Work function and density of states near the Fermi level of films with (100) faces

Calculated work function and density of states near the Fermi level of 9 films with (100) faces. Method PBEsol, program SIESTA. Before these calculations, all structures were relaxed with LDA.

```
crystal         crystal structure                   film  work function (eV)  DOS within 0.2 eV of the Fermi level (states/eV per atom)
Nb2W2Mo(100)                 C2/m                  6.5 Å                3.12                                                      0.994
LuNi2B2C(100)              I4/mmm                  5.1 Å                4.01                                                      0.492
Al4CuRh(100)                 I422                 11.9 Å                4.11                                                      0.448
WMoN2(100)                   Pnnm                  9.8 Å                4.37                                                      0.464
NiGe(100)                    Pnma                 10.5 Å                4.51                                                      0.428
NiSi(100)                    Pnma                  7.6 Å                4.72                                                      0.556
Si2Ge2SnC(100)               Imm2                  5.6 Å                4.78                                                      0.299
TiVO4(100)                   Cmmm                 12.8 Å                5.55                                                      0.285
Mn2SO3(100)                     –  9 Å, S at the surface                5.82                                                      0.283
```

Where density of states near the Fermi level is higher, work function is mostly smaller. For NiSi(100) the density of states near the Fermi level is higher than for Al4CuRh(100) (0.556 states/eV per atom, 0.448 states/eV per atom), but the work function is larger (4.72 eV, 4.11 eV). Of all entries, Nb2W2Mo(100) has the highest density of states near the Fermi level and Mn2SO3(100) the lowest density of states near the Fermi level, with 0.994 states/eV per atom and 0.283 states/eV per atom.